## Calculated density, minimum direct gap and lattice parameter a for crystals of space group Fm-3m

Calculated values of density, minimum direct gap and lattice parameter a are given for 9 crystals of space group Fm-3m. The calculations used r2SCAN+rVV10 in VASP.

```
crystal    density (g/cm³)  minimum direct gap (eV)   a (Å)
KHf2BiO6              8.55                      1.4   8.166
NaHf2BiO6             8.48                      1.4   8.126
Ba2TiSnO6             6.70                      3.5   8.105
LiHf2BiO6             8.32                      1.4   8.114
Rb2TeBr6              4.21                      2.3  10.708
K2NaRhF6              3.73                      2.6   8.271
Rb2SnBr6              4.30                      1.5  10.590
Cs2SeCl6              3.49                      2.9  10.201
SrTi2PbO6             6.72                      2.4   7.835
```

- The 3 crystals that contain bismuth have a mean minimum direct gap of 1.4 eV, against 2.5 eV for the others.
- Where the minimum direct gap is larger, the density is mostly lower.
- Compare Ba2TiSnO6 with Rb2TeBr6: the minimum direct gap is 3.5 eV against 2.3 eV, so larger for Ba2TiSnO6, while the density of Ba2TiSnO6 is higher, 6.70 g/cm³ against 4.21 g/cm³.